# Crystals of space group Pm: calculated density and formation energy

Using VASP 6.6.1 at the PBEsol level, we have calculated the density and formation energy of 16 crystals of space group Pm. The results are collected in the table below.

| crystal | density (g/cm³) | formation energy (eV/atom) |
|---|---|---|
| GaIn2BAs4 | 5.603 | −0.004 |
| MnFe3Co2Ni6 | 8.902 | −0.012 |
| In6Sb5P | 5.579 | −0.074 |
| In5AgAu4 | 11.618 | −0.137 |
| Fe3PtB4 | 10.014 | −0.301 |
| Pt2Sn2Te2Se3S3 | 7.189 | −0.362 |
| ZnCdCu4Si2Se8 | 5.434 | −0.372 |
| NaCuH2S2 | 2.702 | −0.420 |
| In3Cu5O4 | 6.596 | −0.447 |
| KInH2S2 | 3.024 | −0.453 |
| Ru4Si3Ge | 8.572 | −0.514 |
| Ni4Ir4Si5Ge3 | 10.401 | −0.551 |
| Nb3Ir4WSi4 | 12.852 | −0.788 |
| Ge2SeSO6 | 3.752 | −1.058 |
| TaNbO5 | 6.095 | −2.825 |
| La3YSc4O12 | 5.661 | −3.643 |

Comparison of the density with the formation energy reveals no consistent trend across these crystals. The highest density in the table belongs to Nb3Ir4WSi4 (12.852 g/cm³), and the lowest to NaCuH2S2 (2.702 g/cm³).